## Crystals that contain mercury: mean nearest-neighbour distance and density

Here we look at 16 crystals that contain mercury. For each one, the table gives the mean nearest-neighbour distance and density, calculated with PBEsol using VASP.

```json
[
  {"crystal": "MgHg2 (I4/mmm)", "mean nearest-neighbour distance (Å)": 2.920, "density (g/cm³)": 11.130},
  {"crystal": "Hg5Te3Se2 (I-4m2)", "mean nearest-neighbour distance (Å)": 2.738, "density (g/cm³)": 7.927},
  {"crystal": "Hg4Te2SeS (Aem2)", "mean nearest-neighbour distance (Å)": 2.650, "density (g/cm³)": 7.901},
  {"crystal": "Hg5Se2S3 (I-4m2)", "mean nearest-neighbour distance (Å)": 2.586, "density (g/cm³)": 7.766},
  {"crystal": "CdHg5Se6 (P31m)", "mean nearest-neighbour distance (Å)": 2.652, "density (g/cm³)": 7.605},
  {"crystal": "CdHg4Se5 (I-4m2)", "mean nearest-neighbour distance (Å)": 2.654, "density (g/cm³)": 7.534},
  {"crystal": "ZnHg2Se3 (I-4m2)", "mean nearest-neighbour distance (Å)": 2.559, "density (g/cm³)": 7.304},
  {"crystal": "Cd2Hg8TeSeS8 (Pm)", "mean nearest-neighbour distance (Å)": 2.558, "density (g/cm³)": 7.173},
  {"crystal": "Zn2CdHg3Te6 (Cm)", "mean nearest-neighbour distance (Å)": 2.710, "density (g/cm³)": 6.928},
  {"crystal": "Zn2Hg2TeSe3 (Pm)", "mean nearest-neighbour distance (Å)": 2.545, "density (g/cm³)": 6.912},
  {"crystal": "CuAgHgSnTe4 (C2)", "mean nearest-neighbour distance (Å)": 2.635, "density (g/cm³)": 6.670},
  {"crystal": "Zn3HgTe4 (P3m1)", "mean nearest-neighbour distance (Å)": 2.653, "density (g/cm³)": 6.374},
  {"crystal": "CdHgAs2P2 (C222)", "mean nearest-neighbour distance (Å)": 2.391, "density (g/cm³)": 6.213},
  {"crystal": "Mg2Hg3S5 (Imm2)", "mean nearest-neighbour distance (Å)": 2.476, "density (g/cm³)": 5.559},
  {"crystal": "MgCd2HgSe2S2 (Pm)", "mean nearest-neighbour distance (Å)": 2.521, "density (g/cm³)": 5.344},
  {"crystal": "Al2Hg3S6 (R3)", "mean nearest-neighbour distance (Å)": 2.339, "density (g/cm³)": 5.340}
]
```

As a general tendency, the density is higher where the mean nearest-neighbour distance is larger. Here is one case that does not fit: the mean nearest-neighbour distance is 2.710 Å for Zn2CdHg3Te6 and 2.586 Å for Hg5Se2S3, while the density is 6.928 g/cm³ for Zn2CdHg3Te6 and 7.766 g/cm³ for Hg5Se2S3, so Zn2CdHg3Te6 has the lower density of the two. Of all the crystals in the table, MgHg2 has the largest mean nearest-neighbour distance, 2.920 Å, and Al2Hg3S6 has the smallest, 2.339 Å.